This table gives volume per atom and lattice parameter b for 8 crystals of space group Pmmm that contain nickel, all values calculated with CHGNet 0.3.0 in the chgnet package.

| crystal | volume per atom (Å³) | b (Å) |
|---|---|---|
| In6Ni5Ag | 18.34 | 5.511 |
| MnFeNi3Pd3 | 13.06 | 3.781 |
| FeCoNiPd | 12.27 | 3.594 |
| Co2NiIr | 11.73 | 3.549 |
| Fe2Co3Ni2Pt | 11.63 | 3.659 |
| Fe3CoNi2 | 11.24 | 3.478 |
| MnCoNi2 | 11.07 | 3.601 |
| Fe2Co3Ni3 | 10.96 | 3.480 |

Crystals with a larger volume per atom generally have a larger lattice parameter b. FeCoNiPd departs from this: its volume per atom is larger than that of Fe2Co3Ni2Pt (12.27 Å³ against 11.63 Å³), yet its lattice parameter b is smaller (3.594 Å against 3.659 Å).